### Calculated change in volume per atom, distance to the site's neighbours and substitution energy of gold-doped crystals

Using UPET at the PET-OMat-S level, the change in volume per atom, distance to the site's neighbours and substitution energy were obtained for 11 gold-doped crystals. They are listed below.

```
crystal   crystal structure                      defect  change in volume (%)  mean distance to neighbours (Å)  substitution energy (eV)
BeF2                 P6_222  Au-doped, cell of 27 atoms                   2.3                           2.1456                      7.91
Co3IrSi4                 R3  Au-doped, cell of 32 atoms                   1.1                           2.6555                      2.66
CoNiSi4              P4/mmm  Au-doped, cell of 24 atoms                   4.1                           2.5074                      2.06
TaIrSi                 Pnma  Au-doped, cell of 24 atoms                   0.9                           2.5025                      1.93
SnPb2S3               P-3m1  Au-doped, cell of 24 atoms                   0.1                           2.8805                      1.65
Al2CuPt                P4mm  Au-doped, cell of 32 atoms                   0.7                           2.7712                      1.05
ScNiSb         half-Heusler  Au-doped, cell of 24 atoms                   3.1                           2.7765                      0.75
InAg                WC type  Au-doped, cell of 36 atoms                   0.0                           3.1537                     −0.33
SmCu4Ag               F-43m  Au-doped, cell of 24 atoms                  −0.2                           3.0170                     −0.61
Zr2Cu                I4/mmm  Au-doped, cell of 27 atoms                   1.3                           3.0271                     −0.81
Li6ZnCd                R-3m  Au-doped, cell of 32 atoms                  −1.6                           2.9265                     −1.24
```

- Where the distance to the site's neighbours is larger, the substitution energy is mostly lower.
- The tendency does not hold for Au-doped InAg and Au-doped Li6ZnCd. Although Au-doped InAg has the larger distance to the site's neighbours of the two (3.1537 Å, 2.9265 Å), its substitution energy of −0.33 eV is higher than the −1.24 eV of Au-doped Li6ZnCd.
- The extremes of substitution energy are Au-doped BeF2 with 7.91 eV and Au-doped Li6ZnCd with −1.24 eV.

Energies are given for neutral defects, taking the pure elements as the source and sink of atoms.